## Crystals that contain gallium and their density and volume per atom

For 17 crystals that contain gallium, the density and volume per atom were calculated with PET-MAD-S 1.6, using UPET. The results are given in the following table.

```
crystal	structure	density (g/cm³)	volume per atom (Å³)
Hf5Ga3	P6_3/mcm	11.696	19.55
Ga4Ni3Pt	R3	10.342	13.05
AlGaRh2	R-3m	9.414	13.34
Al3GaBi4	P-43m	6.331	32.35
Y2Ga3InN6	P31m	5.651	14.35
GaBAs2	P-4m2	5.340	17.91
AlGaO3	R-3c	5.216	9.21
AlGa2InSb3As	Pm	5.178	28.92
YAlGa2N4	P3m1	5.086	12.71
Ga3AlAs4	P3m1	4.864	22.86
Ga2In3AsP4	R3m	4.715	24.04
ScGaBN3	P3m1	4.362	10.63
Al2GaBAs4	Cm	4.328	20.82
AlGa2InS6	R3	4.165	18.88
AlGa2InP4	Amm2	3.896	21.59
Al2GaInP4	P3m1	3.463	21.72
CaGaSiH	P3m1	3.389	17.01
```

Of the crystals in the table, Hf5Ga3 had the highest density, at 11.696 g/cm³, and CaGaSiH the lowest, at 3.389 g/cm³. For these crystals, the density was not a useful guide to the volume per atom, as the two showed no clear relation. In these calculations density followed from two quantities, the mean atomic mass and the volume per atom. Dividing the first, in u, by the second, in Å³, and multiplying by 1.6605 yielded g/cm³.

The calculations gave no indication of whether every crystal considered could be synthesized. Some were known only as hypothetical structures.